**Computed mean nearest-neighbour distance and surface energy of films with (10-10) faces**

Here are the calculated mean nearest-neighbour distance and surface energy for 20 films with (10-10) faces, obtained with PET-OMat-S in UPET.

```
crystal        crystal structure    film  mean nearest-neighbour distance (Å)  surface energy (J/m²)
YAgPb(10-10)               P-62m   6.5 Å                               2.9729                    1.0
Pd(10-10)                    hcp   9.4 Å                               2.7250                    1.3
Ir(10-10)                    hcp   9.4 Å                               2.6811                    2.2
Os(10-10)                    hcp   9.4 Å                               2.6642                    3.3
TiCuSn(10-10)             P6_3mc   7.7 Å                               2.6588                    1.4
IrRu(10-10)                P-3m1   7.0 Å                               2.6264                    2.7
ScOs2(10-10)            P6_3/mmc   4.5 Å                               2.6239                    2.4
NiBi(10-10)            NiAs type   7.1 Å                               2.5997                    0.7
CuPt(10-10)                 R-3m   4.7 Å                               2.5474                    1.8
Cu2Ag(10-10)               P-3m1   7.0 Å                               2.5444                    1.1
HfAlNi(10-10)              P-62m   5.9 Å                               2.5119                    2.1
AlCu(10-10)                 R-3m   6.4 Å                               2.5025                    1.1
NiSe(10-10)            NiAs type  12.6 Å                               2.4652                    0.5
FeGe(10-10)               P6/mmm   7.2 Å                               2.4285                    1.3
Zr3CN2(10-10)              P-3m1   8.5 Å                               2.1601                    2.5
Zr3C2N(10-10)             P6_322   4.9 Å                               2.1440                    2.4
SiC(10-10)             NiAs type  12.4 Å                               2.0059                    2.6
GaInO3(10-10)           P6_3/mmc   8.6 Å                               1.9906                    0.9
ScAlN2(10-10)               R-3m   4.4 Å                               1.9316                    2.5
BN(10-10)               wurtzite  11.1 Å                               1.5135                    2.1
```

The mean nearest-neighbour distance does not follow the surface energy in any clear way in this set. Of the crystals in the table, YAgPb(10-10) has the largest mean nearest-neighbour distance, 2.9729 Å, and BN(10-10) the smallest mean nearest-neighbour distance, 1.5135 Å.